# Calculated minimum direct gaps for crystals that contain oxygen

The minimum direct gaps shown here were calculated for 13 crystals that contain oxygen with GPAW at the PBE level. The crystal structures had been relaxed with PBEsol before these calculations. The mean atomic mass is not a calculated result. It follows from the chemical formula.

```
crystal     structure  mean atomic mass (u)  minimum direct gap (eV)
BeSO4             I-4                    18                    7.311
HfSi2O6          C222                    37                    5.271
Si3GeO8            P3                    24                    4.796
Li7TaO6            R3                    23                    4.738
Li2ZrMoO6          R3                    30                    3.142
Na3TaNb2O9         Cm                    39                    2.522
HfSiGe2O8        C2/m                    40                    2.405
ZrTiGe2O6        Pmm2                    38                    2.003
Ti3SiO8          Cmmm                    25                    1.623
Sr2ZrPbO6        Amm2                    57                    1.417
Cd2SiO4          Pbam                    45                    1.106
CrIn6O12          R-3                    49                    1.039
In2Cd3GeO8         Cm                    55                    0.578
```

Mean atomic mass and minimum direct gap mostly change in opposite directions, with higher mean atomic masses going along with smaller minimum direct gaps. The trend does not always hold. Na3TaNb2O9 has a higher mean atomic mass than Ti3SiO8 (39 u against 25 u), yet its minimum direct gap is larger: 2.522 eV compared with 1.623 eV.